Calculated change in volume per atom and maximum atomic spin moment of point defects in crystals that contain oxygen

Below are r2SCAN values of change in volume per atom and maximum atomic spin moment for 16 point defects in crystals that contain oxygen, all calculated with VASP.

<table>
<tr><th>crystal</th><th>crystal structure</th><th>defect</th><th>change in volume (%)</th><th>max. spin moment of an atom (μB)</th></tr>
<tr><td>MgZnO2</td><td>Pmmn</td><td>25% Na</td><td>1.80</td><td>0.166</td></tr>
<tr><td>Zn2Ni3O8</td><td>P6_3mc</td><td>N-doped, cell of 26 atoms</td><td>0.22</td><td>0.420</td></tr>
<tr><td>SrTiO3</td><td>cubic perovskite</td><td>Cu-doped, cell of 35 atoms</td><td>-0.19</td><td>0.984</td></tr>
<tr><td>Ca3WO6</td><td>P2_1/c</td><td>8.33% Cl</td><td>6.44</td><td>0.680</td></tr>
<tr><td>Na3BiO4</td><td>P2/c</td><td>Sn-doped, cell of 32 atoms</td><td>-0.68</td><td>0.408</td></tr>
<tr><td>Ba3Ti2SnO9</td><td>Cmm2</td><td>5.56% N</td><td>0.88</td><td>0.579</td></tr>
<tr><td>ZrO2</td><td>P4_2/nmc</td><td>6.25% P</td><td>8.55</td><td>0.288</td></tr>
<tr><td>MgZn2CdO4</td><td>Amm2</td><td>Ni-doped, cell of 32 atoms</td><td>-0.29</td><td>1.653</td></tr>
<tr><td>Sn2SeO3</td><td>R-3m</td><td>As-doped, cell of 24 atoms</td><td>1.08</td><td>0.325</td></tr>
<tr><td>Na3SbO4</td><td>P-43n</td><td>Ge-doped, cell of 32 atoms</td><td>-1.48</td><td>0.196</td></tr>
<tr><td>LaYP2O8</td><td>I-4m2</td><td>25% Ge</td><td>3.17</td><td>0.121</td></tr>
<tr><td>NaNO3</td><td>R-3c</td><td>8.33% F</td><td>2.35</td><td>0.327</td></tr>
<tr><td>YAlO3</td><td>R32</td><td>Ca-doped, cell of 40 atoms</td><td>-0.20</td><td>0.062</td></tr>
<tr><td>In2O3</td><td>R-3c</td><td>8.33% N</td><td>1.01</td><td>0.569</td></tr>
<tr><td>Ba2NbFeO6</td><td>Fm-3m</td><td>Sn-doped, cell of 40 atoms</td><td>-0.23</td><td>4.118</td></tr>
<tr><td>K2CaC2O6</td><td>R-3m</td><td>25% Sr</td><td>-3.84</td><td>0.178</td></tr>
</table>

Values of maximum atomic spin moment range from 0.062 μB for Ca-doped YAlO3 to 4.118 μB for Sn-doped Ba2NbFeO6. No clear trend connects change in volume per atom with maximum atomic spin moment in this set.